This report covers 12 films that contain aluminium. Their electron affinity and ionisation energy were obtained from HSE06@PBE calculations carried out in GPAW 26.7.0 and are given in the following table. Structural relaxation had been carried out in advance with r2SCAN, and the resulting geometries were used as given.

| crystal | crystal structure | film | electron affinity (eV) | ionisation energy (eV) |
|---|---|---|---|---|
| AlIn2Sb3(100) | I-4m2 | 6.9 Å | 4.293 | 5.0 |
| Al4GaSb5(010) | Imm2 | 10.9 Å | 3.934 | 5.0 |
| Al4GaAs5(010) | Cm | 8.0 Å | 3.854 | 5.7 |
| AlSb(110) | zinc blende | 8.8 Å | 3.767 | 5.2 |
| GaAlSb2(010) | Pmc2_1 | 22.5 Å | 3.767 | 4.9 |
| AlIn2As2P(010) | Imm2 | 18.7 Å | 3.760 | 5.3 |
| Ga3AlAs4(11-20) | P3m1 | 10.0 Å | 3.627 | 5.6 |
| AlGaO3(010) | Cc | 5.6 Å | 3.488 | 8.4 |
| AlGa4P5(100) | Imm2 | 3.9 Å | 3.437 | 6.2 |
| Al4AsP3(010) | Cm | 3.9 Å | 3.424 | 6.4 |
| Al2InP3(100) | Imm2 | 4.0 Å | 3.362 | 6.3 |
| Li3Al2GaO6(010) | C2/m | 12.8 Å | 2.123 | 7.3 |

The values of electron affinity are bounded by those of AlIn2Sb3(100) and Li3Al2GaO6(010), at 4.293 eV and 2.123 eV respectively. In general, the higher the ionisation energy, the smaller the electron affinity, with some exceptions. AlGaO3(010) and Al2InP3(100) form an exception: the higher ionisation energy belongs to AlGaO3(010) (8.4 eV, compared with 6.3 eV), whereas its electron affinity (3.488 eV) is larger than that of Al2InP3(100) (3.362 eV). The 4 crystals that contain antimony have a mean electron affinity of 3.940 eV, compared with 3.384 eV for the others.